### Calculated Young's modulus and volume per atom of crystals that contain boron

Listed below are 11 crystals that contain boron with their Young's modulus and volume per atom, as computed with PBEsol in the unnamed code.

```
crystal,structure,Young's modulus (GPa),volume per atom (Å³)
B6AsN5,Cm,609.08,7.02
Al4GaB7N12,P3m1,417.45,7.81
Ni2BC,Amm2,138.66,7.86
Sc3Al3Ga5BN12,P31m,183.73,11.28
SrB2C2,I4/mcm,233.91,11.60
Ca3LiMgB3N6,R-3m,126.42,11.80
BaGaBO3F2,P-62c,101.85,12.24
Ga2BP3,Cmc2_1,177.84,16.75
BaSc2B2O7,R32,44.94,17.48
AlB2SbAs2,P3m1,162.16,18.05
AlInBSb3,Imm2,72.60,26.70
```

In general, the volume per atom is smaller where the Young's modulus is higher. Although AlB2SbAs2 has a higher Young's modulus than BaGaBO3F2 (162.16 GPa and 101.85 GPa), its volume per atom of 18.05 Å³ is larger than the 12.24 Å³ of BaGaBO3F2.